Here I collect 10 crystals of space group P-4m2 and give their degree of spin polarisation near the Fermi level, density of states near the Fermi level and net spin moment per atom, each calculated with WC using FLEUR. For the structures themselves I relied on a prior relaxation with PBEsol.

```json
[
  {"crystal": "MnCo3Ni3Pt", "degree of spin polarisation (%)": 19, "DOS within 0.2 eV of the Fermi level (states/eV per atom)": 1.5, "net moment per atom (μB)": 1.122},
  {"crystal": "MnCo4Ni3", "degree of spin polarisation (%)": 24, "DOS within 0.2 eV of the Fermi level (states/eV per atom)": 1.0, "net moment per atom (μB)": 1.380},
  {"crystal": "V2Cu3Ir3", "degree of spin polarisation (%)": 35, "DOS within 0.2 eV of the Fermi level (states/eV per atom)": 0.9, "net moment per atom (μB)": 0.178},
  {"crystal": "Co3Ni3PtW", "degree of spin polarisation (%)": 41, "DOS within 0.2 eV of the Fermi level (states/eV per atom)": 1.1, "net moment per atom (μB)": 0.394},
  {"crystal": "FeCo3Ni3Pt", "degree of spin polarisation (%)": 58, "DOS within 0.2 eV of the Fermi level (states/eV per atom)": 1.1, "net moment per atom (μB)": 1.215},
  {"crystal": "NbFeCo3Cu3", "degree of spin polarisation (%)": 62, "DOS within 0.2 eV of the Fermi level (states/eV per atom)": 0.6, "net moment per atom (μB)": 0.568},
  {"crystal": "FeCo4Ni3", "degree of spin polarisation (%)": 63, "DOS within 0.2 eV of the Fermi level (states/eV per atom)": 0.8, "net moment per atom (μB)": 1.375},
  {"crystal": "Co3Ni3CuPt", "degree of spin polarisation (%)": 68, "DOS within 0.2 eV of the Fermi level (states/eV per atom)": 1.1, "net moment per atom (μB)": 0.897},
  {"crystal": "Co4Ni3Cu", "degree of spin polarisation (%)": 71, "DOS within 0.2 eV of the Fermi level (states/eV per atom)": 1.1, "net moment per atom (μB)": 1.016},
  {"crystal": "Li2CrSe2", "degree of spin polarisation (%)": 100, "DOS within 0.2 eV of the Fermi level (states/eV per atom)": 0.4, "net moment per atom (μB)": 0.800}
]
```

As far as this table goes, the net spin moment per atom does not follow the density of states near the Fermi level in any recognisable way. The net spin moment per atom ranges from 0.178 μB for V2Cu3Ir3 to 1.380 μB for MnCo4Ni3.